The table below lists the band gap on the k-point mesh and formation energy of 11 crystals that contain lead, as calculated with PBE+U in VASP. Zero stands for any gap under 0.1 eV.

\begin{tabular}{lrr}
\hline
crystal & gap on the k-point mesh (eV) & formation energy (eV/atom) \\
\hline
Gd2Ir3Pb5 (Cmc2\_1) & 0.00 & -0.212 \\
GdPdPb (P6\_3/mmc) & 0.00 & -0.638 \\
Gd14Pb3P12 (R3) & 0.00 & -1.004 \\
Fe6Pb4O13 (Fmm2) & 2.00 & -1.562 \\
CrPbO4 (P2\_1/c) & 2.11 & -1.742 \\
Co2Re6PbO18 (R-3m) & 0.00 & -1.773 \\
ZrCrPb2O6 (Pmm2) & 0.88 & -2.328 \\
NaMn2PbF9 (C2/c) & 1.07 & -2.824 \\
La3FePbO8 (Cmcm) & 0.54 & -2.851 \\
V2TlPbF9 (C2/c) & 2.03 & -2.927 \\
Ta6FePb2O18 (Cm) & 3.12 & -2.937 \\
\hline
\end{tabular}

The highest formation energy in the table was that of Gd2Ir3Pb5 (−0.212 eV/atom), and the lowest was that of Ta6FePb2O18 (−2.937 eV/atom). On the whole, where the formation energy was higher, the band gap on the k-point mesh was smaller. One exception was CrPbO4, whose formation energy of −1.742 eV/atom was higher than the −2.851 eV/atom of La3FePbO8, while its band gap on the k-point mesh, 2.11 eV, was larger than that of La3FePbO8, 0.54 eV. The band gap on the k-point mesh of CrPbO4 was 2.11 eV and that of Co2Re6PbO18 was 0.00 eV, a clear difference, while their formation energy was nearly equal at −1.742 eV/atom and −1.773 eV/atom.